The values in the table were obtained from MACE-MPA-0 calculations in MACE and cover the elastic constant C13, Young's modulus and elastic constant C44 of 8 crystals of four elements.

| crystal | structure | C13 (GPa) | Young's modulus (GPa) | C44 (GPa) |
|---|---|---|---|---|
| HfTiGe2O6 | P4/mmm | 95.80 | 161.58 | 42 |
| MnFe2NiGe2 | P3m1 | 61.31 | 141.13 | 43 |
| Al5SbAs2P2 | I-4m2 | 64.82 | 95.21 | 49 |
| KLiBi2O6 | R3 | 33.53 | 93.01 | 37 |
| Ga2InAsP2 | P3m1 | 37.88 | 87.32 | 30 |
| Sc2AlGaS6 | R3 | 55.20 | 84.74 | 30 |
| Mg2CdSnS4 | P4/mmm | 40.91 | 73.08 | 23 |
| SrZrCO | P3m1 | 73.37 | 64.82 | 17 |

The elastic constant C44 and the Young's modulus mostly rose together: crystals with a higher elastic constant C44 generally showed a higher Young's modulus. Comparing Al5SbAs2P2 with HfTiGe2O6 went against the tendency: the elastic constant C44 of Al5SbAs2P2 was higher (49 GPa against 42 GPa), yet its Young's modulus was lower (95.21 GPa against 161.58 GPa). HfTiGe2O6 gave the highest Young's modulus of all the crystals listed (161.58 GPa), and SrZrCO gave the lowest Young's modulus (64.82 GPa).